For 14 crystals of space group Pm-3m, the density of states near the Fermi level, lattice parameter a and density were calculated with optB88-vdW, using CP2K. The results are given in the following table.

```
crystal,DOS within 0.2 eV of the Fermi level (states/eV per atom),a (Å),density (g/cm³)
YB6,0.12,4.09,3.73
ZrRu3C,0.33,4.11,9.72
LaB6,0.12,4.16,4.70
Ti3AuC,0.54,4.18,8.04
Ti3AlC,0.62,4.18,4.15
Ti3TlC,0.87,4.26,7.73
Ta3AlC,1.40,4.28,12.28
Lu3InN,0.39,4.66,10.70
Sc3TlB,1.03,4.67,5.69
Lu3InC,0.13,4.75,10.07
Lu3InP,0.38,5.08,8.52
La3InN,0.48,5.17,6.56
SrP6,0.41,5.90,2.21
Cd4Te3S,0.48,6.03,6.56
```

The values in the table gave no indication that the lattice parameter a depended on the density of states near the Fermi level in a systematic way.